Maximum gap near the Fermi level and distance to the site's neighbours for a set of point defects in crystals that contain boron

The table below lists the calculated maximum gap near the Fermi level and distance to the site's neighbours of 6 point defects in crystals that contain boron, obtained with PBEsol in the unnamed code.

| crystal | crystal structure | defect | max. gap near the Fermi level (eV) | mean distance to neighbours (Å) |
|---|---|---|---|---|
| LiSiBO4 | I-4 | Sn-doped, cell of 35 atoms | 3.123 | 2.06 |
| BP | wurtzite | 6.25% Sn | 0.600 | 2.38 |
| CuBS2 | I-42d | 10% Zn | 1.520 | 2.29 |
| Al2GaB2N5 | R3m | Cd-doped, cell of 40 atoms | 2.062 | 2.07 |
| BaGeB2O6 | R-3 | 12.5% Al | 3.971 | 1.77 |
| Ba3BPO3 | P6_3/mmc | Ge-doped, cell of 48 atoms | 0.926 | 3.45 |

Of all entries, Ge-doped Ba3BPO3 shows the largest distance to the site's neighbours (3.45 Å), while BaGeB2O6 with 12.5% Al shows the smallest (1.77 Å). Maximum gap near the Fermi level and distance to the site's neighbours tend to move in opposite directions here, a larger maximum gap near the Fermi level mostly coming with a smaller distance to the site's neighbours. Ge-doped Ba3BPO3 runs against this trend. Its maximum gap near the Fermi level is larger than that of BP with 6.25% Sn (0.926 eV against 0.600 eV), yet its distance to the site's neighbours is larger (3.45 Å against 2.38 Å).